### Point defects in crystals that contain niobium: gap between filled and empty levels and maximum atomic spin moment

The table below lists the gap between filled and empty levels and maximum atomic spin moment of 6 point defects in crystals that contain niobium, which we calculate with PBE0@PBE in GPAW 26.7.0. The crystal structures used here are relaxed beforehand with r2SCAN.

```json
[
  {"crystal": "YNbO4", "crystal structure": "C2/c", "defect": "Y-on-Nb antisite, cell of 24 atoms", "gap between filled and empty levels (eV)": 2.34, "max. spin moment of an atom (μB)": 0.3},
  {"crystal": "TaNbO5", "crystal structure": "Pm", "defect": "N-doped, cell of 28 atoms", "gap between filled and empty levels (eV)": 2.84, "max. spin moment of an atom (μB)": 0.3},
  {"crystal": "Ta3NbN4O4", "crystal structure": "Cm", "defect": "12.5% C", "gap between filled and empty levels (eV)": 1.31, "max. spin moment of an atom (μB)": 0.2},
  {"crystal": "NbAlO4", "crystal structure": "C2/m", "defect": "25% Sn", "gap between filled and empty levels (eV)": 2.84, "max. spin moment of an atom (μB)": 0.4},
  {"crystal": "RbNbO3", "crystal structure": "Amm2", "defect": "Nb vacancy, cell of 29 atoms", "gap between filled and empty levels (eV)": 3.75, "max. spin moment of an atom (μB)": 0.2},
  {"crystal": "K3NbO8", "crystal structure": "I-42m", "defect": "N-doped, cell of 24 atoms", "gap between filled and empty levels (eV)": 3.98, "max. spin moment of an atom (μB)": 0.2}
]
```

Sorting by maximum atomic spin moment does not bring the gap between filled and empty levels values into any clear order.